For 8 crystals of space group P4/mmm, we calculate the mean nearest-neighbour distance, minimum direct gap and density with PBE+D3(BJ)-ATM, running the calculations in the unnamed plane-wave code, and collect the results in the table below. We take the mean atomic mass straight from each formula rather than from the calculations.

| crystal | mean nearest-neighbour distance (Å) | mean atomic mass (u) | minimum direct gap (eV) | density (g/cm³) |
|---|---|---|---|---|
| RbGeIBr2 | 3.009 | 89.0 | 0.3 | 4.18 |
| BaSrHf2O6 | 2.243 | 67.8 | 3.9 | 7.83 |
| Ba2ZrHfO6 | 2.269 | 64.0 | 3.5 | 7.20 |
| Ba2ZrSnO6 | 2.252 | 58.1 | 2.5 | 6.60 |
| ZrHfO4 | 2.199 | 55.6 | 3.4 | 8.43 |
| ScInN2 | 2.284 | 46.9 | 0.9 | 6.47 |
| ZrTiO4 | 2.129 | 33.8 | 1.5 | 5.53 |
| Sc3GaN4 | 2.175 | 32.6 | 0.2 | 4.97 |

Between ZrTiO4, at 2.129 Å, and RbGeIBr2, at 3.009 Å, lie the mean nearest-neighbour distances of all the other crystals. Crystals with a higher mean atomic mass mostly have a larger mean nearest-neighbour distance as well. The trend does not hold for BaSrHf2O6 and ScInN2. The mean atomic mass of BaSrHf2O6 (67.8 u) exceeds that of ScInN2 (46.9 u), while the mean nearest-neighbour distance of BaSrHf2O6 (2.243 Å) is smaller than the 2.284 Å of ScInN2.